The table below lists degree of spin polarisation near the Fermi level and net spin moment per atom for 12 crystals that contain cobalt, calculated with PBEsol in SIESTA 5.4.2. The mean atomic mass is fixed by the formula and is not an output of the calculations.

| crystal | structure | degree of spin polarisation (%) | mean atomic mass (u) | net moment per atom (μB) |
|---|---|---|---|---|
| Fe2CoNi | Cmcm | 64.3 | 57.3 | 1.929 |
| MnCoSn4 | I422 | 34.8 | 98.1 | 0.458 |
| Co4Ni | C2/m | 72.5 | 58.9 | 1.416 |
| CoPt | P4/mmm | 63.7 | 127.0 | 1.112 |
| Co3Cu3Pt2 | P4mm | 57.3 | 94.7 | 0.726 |
| Co7Cu | P4/mmm | 70.6 | 59.5 | 1.383 |
| InCo4Bi | P-6m2 | 63.5 | 93.3 | 0.636 |
| Fe2Co3 | C2/m | 50.5 | 57.7 | 1.954 |
| FeCoNi2 | R-3m | 65.1 | 58.0 | 1.363 |
| Nb2Co7 | C2/m | 44.2 | 66.5 | 0.592 |
| CoNiPd | I4mm | 79.8 | 74.7 | 0.948 |
| Co2Ni2Cu | Immm | 71.5 | 59.8 | 0.872 |

Broadly, a higher mean atomic mass comes with a smaller net spin moment per atom in this table, although the pattern is not strict. For CoPt and Nb2Co7 the order is different: CoPt has the higher mean atomic mass (127.0 u versus 66.5 u), while its net spin moment per atom (1.112 μB) is larger than that of Nb2Co7 (0.592 μB). The mean net spin moment per atom is 1.749 μB for the 3 crystals that contain iron and 0.905 μB for the rest.